Calculated values of Young's modulus and elastic constant C11 follow for 11 crystals that contain oxygen. Method: PBE. Program: VASP.

| crystal | structure | Young's modulus (GPa) | C11 (GPa) |
|---|---|---|---|
| RuBiO3 | R3c | 141 | 267.0 |
| Na2NbSbO6 | Fm-3m | 260 | 384.3 |
| Sr2ZrPbO6 | P4/mmm | 182 | 224.9 |
| LaGa2BiO6 | R3 | 164 | 252.5 |
| GaBiO3 | P6_3/mmc | 120 | 170.0 |
| SrZr2SnO6 | P4/mmm | 202 | 299.6 |
| Ba2ZrTiO6 | P4mm | 210 | 280.6 |
| Zr8O13 | R-3 | 158 | 224.2 |
| SrCaGe2O6 | P4/mmm | 279 | 283.2 |
| Ba2HfTiO6 | Fm-3m | 252 | 292.9 |
| MgOsO3 | R-3c | 169 | 369.9 |

The elastic constant C11 of Na2NbSbO6 is the highest in the set (384.3 GPa). The elastic constant C11 of GaBiO3 is the lowest (170.0 GPa). Crystals with a higher Young's modulus mostly have a higher elastic constant C11 as well.

Compare Ba2ZrTiO6 and MgOsO3. Young's modulus: 210 GPa and 169 GPa. Elastic constant C11: 280.6 GPa and 369.9 GPa. So Ba2ZrTiO6 has the higher Young's modulus but the lower elastic constant C11. Sr2ZrPbO6 and RuBiO3 are another exception. Sr2ZrPbO6 has the higher Young's modulus (182 GPa against 141 GPa), but its elastic constant C11 is lower (224.9 GPa against 267.0 GPa). Grouped by whether they contain bismuth: mean elastic constant C11 is 229.8 GPa for the 3 that do and 294.9 GPa for those that do not.